Maximum shift of a host atom, outward shift of the neighbours and gap between filled and empty levels calculated for point defects in crystals that contain niobium

We report here the maximum shift of a host atom, outward shift of the neighbours and gap between filled and empty levels of 8 point defects in crystals that contain niobium, as calculated at the r2SCAN level in the unnamed plane-wave code.

| crystal | crystal structure | defect | max. shift of a host atom (Å) | mean outward shift of neighbours (Å) | gap between filled and empty levels (eV) |
|---|---|---|---|---|---|
| NbVO5 | Cm | Nb-on-V antisite, cell of 28 atoms | 0.2 | 0.100 | 2.10 |
| Y2TaNbO8 | C2 | Nb-on-Y antisite (site 1 of 2), cell of 24 atoms | 0.1 | -0.055 | 0.43 |
| NbReMoS6 | – | S vacancy (next to 1 Mo and 2 Re), sheet, cell of 26 atoms | 0.1 | -0.013 | 0.36 |
| Ta2NbN3 | R32 | N vacancy, cell of 23 atoms | 0.0 | 0.012 | 0.00 |
| Ta3NbN4 | Cmm2 | Ta vacancy (site 1 of 2), cell of 31 atoms | 0.1 | 0.108 | 0.00 |
| K3Ta2NbO9 | P4/mmm | O vacancy (site 1 of 4), cell of 29 atoms | 0.1 | 0.065 | 0.00 |
| NbP | I4_1md | P vacancy, +1% biaxial strain in the (001) plane, cell of 35 atoms | 0.1 | 0.022 | 0.00 |
| NaLiNb2O6 | R3 | Nb-on-Na antisite, cell of 40 atoms | 0.4 | -0.183 | 0.00 |

Within this set, the outward shift of the neighbours does not vary with the maximum shift of a host atom in any systematic way. Values of the outward shift of the neighbours range from -0.183 Å for the Nb-on-Na antisite in NaLiNb2O6 to 0.108 Å for the Ta vacancy in Ta3NbN4.